**Computed density of states near the Fermi level and volume per atom for crystals of space group I4/mmm**

This table covers 16 crystals of space group I4/mmm. For each it gives density of states near the Fermi level and volume per atom, as calculated with PBE using SIESTA.

| crystal | DOS within 0.2 eV of the Fermi level (states/eV per atom) | volume per atom (Å³) |
|---|---|---|
| Al2CoIr | 0.41 | 12.818 |
| Sr2IrO4 | 0.55 | 14.160 |
| VAl3 | 0.21 | 14.727 |
| NbSi2 | 0.31 | 14.912 |
| MgPd3 | 0.86 | 15.651 |
| CaRh2P2 | 0.60 | 16.042 |
| V4Ag5 | 0.66 | 16.199 |
| Ti2Ag | 0.68 | 17.413 |
| LiTi2 | 0.83 | 18.284 |
| ZrAg2 | 0.58 | 19.098 |
| ZnCd2 | 0.34 | 19.938 |
| NaGa4 | 0.24 | 21.061 |
| CsMn2P2 | 0.64 | 21.526 |
| SrPd2Sb2 | 0.40 | 24.649 |
| In | 0.46 | 28.005 |
| RbLaBi | 0.65 | 44.580 |

MgPd3 has the highest density of states near the Fermi level in the table, 0.86 states/eV per atom. VAl3 has the lowest density of states near the Fermi level, 0.21 states/eV per atom. The volume per atom does not follow the density of states near the Fermi level in any clear way. CsMn2P2 and RbLaBi have nearly the same density of states near the Fermi level, 0.64 states/eV per atom and 0.65 states/eV per atom. Their volume per atom differs clearly, 21.526 Å³ against 44.580 Å³.